Calculations with r2SCAN, run in VASP, provide the minimum direct gaps of the 16 crystals of three elements in the table below. The mean atomic mass in the table follows from the formula rather than from the calculations.

```
crystal   structure  mean atomic mass (u)  minimum direct gap (eV)
Cd4Te3Se        R3m                 113.9                    0.783
ZnCd3Se4         Pm                  89.8                    1.154
ZnCdSe2          Cm                  83.9                    1.344
CsRbS        P4/nmm                  83.5                    2.459
MgCd2Se3     P6_3mc                  81.0                    1.583
Zn2CdSe3       P3m1                  80.0                    1.310
SnPbO3         Cmcm                  74.8                    2.631
Ca2TeSe         R3m                  71.7                    3.061
Ce2HfO6       P-3m1                  61.6                    1.893
CaWS4        I4_1/a                  58.7                    1.213
Ga2InP3      P6_3mc                  57.9                    1.291
Y3GaN4           Pm                  49.1                    1.489
LuVO4        I4_1/a                  48.3                    2.904
YPO4       I4_1/amd                  30.6                    6.813
ZrTi3O8          P2                  30.2                    3.197
ScAl3N4        P3m1                  22.7                    3.386
```

Crystals with a higher mean atomic mass mostly have a smaller minimum direct gap. Compare CsRbS with CaWS4: the mean atomic mass is 83.5 u for CsRbS and 58.7 u for CaWS4, while the minimum direct gap is 2.459 eV and 1.213 eV. So the crystal with the higher mean atomic mass here has the larger minimum direct gap. YPO4 and ZrTi3O8 have nearly the same mean atomic mass (30.6 u and 30.2 u) but clearly different minimum direct gaps (6.813 eV and 3.197 eV).